**Calculated maximum gap near the Fermi level and maximum atomic spin moment of point defects in crystals that contain zinc**

Below are 13 point defects in crystals that contain zinc with their maximum gap near the Fermi level and maximum atomic spin moment, as calculated in the unnamed plane-wave code with PBE.

| crystal | crystal structure | defect | max. gap near the Fermi level (eV) | max. spin moment of an atom (μB) |
|---|---|---|---|---|
| MgZn2HgTe4 | P-4m2 | V-doped, cell of 32 atoms | 0.2 | 2.36 |
| K4ZnAs2 | R-3m | K vacancy (9-fold site), cell of 27 atoms | 0.7 | 0.06 |
| MgZn3Cd2O6 | C2 | Zn vacancy (site 1 of 2), cell of 35 atoms | 0.8 | 0.24 |
| ZnSb2O4 | P4_2/mbc | Mn-doped, cell of 28 atoms | 0.8 | 4.05 |
| ZnIn2Se4 | I-4 | In vacancy (site 2 of 2), −1% biaxial strain in the (001) plane, cell of 34 atoms | 0.8 | 0.13 |
| MgZn4CdO6 | Cm | Zn vacancy (site 3 of 4), cell of 35 atoms | 1.0 | 0.27 |
| MgZn2O3 | Cmc2_1 | 4.17% N | 1.1 | 0.47 |
| ZnAlInSe4 | I-4 | N-doped, cell of 35 atoms | 1.3 | 0.42 |
| Mg2ZnCdO4 | Cm | Zn vacancy (site 1 of 2), cell of 31 atoms | 1.3 | 0.29 |
| MgZnCd2S2O2 | Amm2 | Cd vacancy, cell of 31 atoms | 1.4 | 0.24 |
| MgZnSi2N4 | P2_1 | Si-on-N antisite (site 2 of 4), cell of 32 atoms | 1.9 | 0.14 |
| ZnCdCu2F8 | Cccm | Cu vacancy (site 2 of 2), cell of 23 atoms | 2.2 | 0.36 |
| Zn2Al3InO8 | Cm | Li-doped, cell of 28 atoms | 2.5 | 0.16 |

Of all crystals in the table, Li-doped Zn2Al3InO8 has the largest maximum gap near the Fermi level (2.5 eV) and V-doped MgZn2HgTe4 the smallest maximum gap near the Fermi level (0.2 eV). The maximum gap near the Fermi level and the maximum atomic spin moment show no obvious trend against each other in this set.